## Table of band gaps for crystals of space group P3m1 that contain selenium

The table below lists the band gaps of 16 crystals of space group P3m1 that contain selenium, calculated with LDA in FLEUR MaX-R8.1. These calculations start from structures that had already been relaxed with PBE. The mean atomic mass is derived from the formula alone and is included for reference.

| crystal | band gap (eV) | mean atomic mass (u) |
|---|---|---|
| CdPbTeSe | 0.659 | 132 |
| CdHgTeSe | 0.000 | 130 |
| Cd5HgTe4Se2 | 0.000 | 119 |
| Cd2TeSe | 0.000 | 108 |
| MgCd3Te2Se2 | 0.232 | 97 |
| Zn3Te2Se | 0.332 | 88 |
| ZnCd2Se3 | 0.296 | 88 |
| Cd2SeS | 0.402 | 84 |
| Cd3SeS2 | 0.389 | 80 |
| Zn2CdSe3 | 0.435 | 80 |
| Mg4Te3Se | 1.738 | 70 |
| MgGeSe2 | 0.000 | 64 |
| Zn2SeS | 1.142 | 60 |
| MgZn3Se2S2 | 1.213 | 55 |
| LiYSeO | 1.292 | 48 |
| Mg2SeS | 2.499 | 40 |

Averaged over the 9 crystals that contain cadmium, the band gap is 0.268 eV. The remaining crystals average 1.174 eV. Sorting the table by band gap shows the mean atomic mass generally decreasing, with some exceptions. The tendency does not hold for CdPbTeSe and MgGeSe2. The band gap is 0.659 eV for CdPbTeSe and 0.000 eV for MgGeSe2, while the mean atomic mass is 132 u and 64 u respectively, so the mean atomic mass of CdPbTeSe is higher.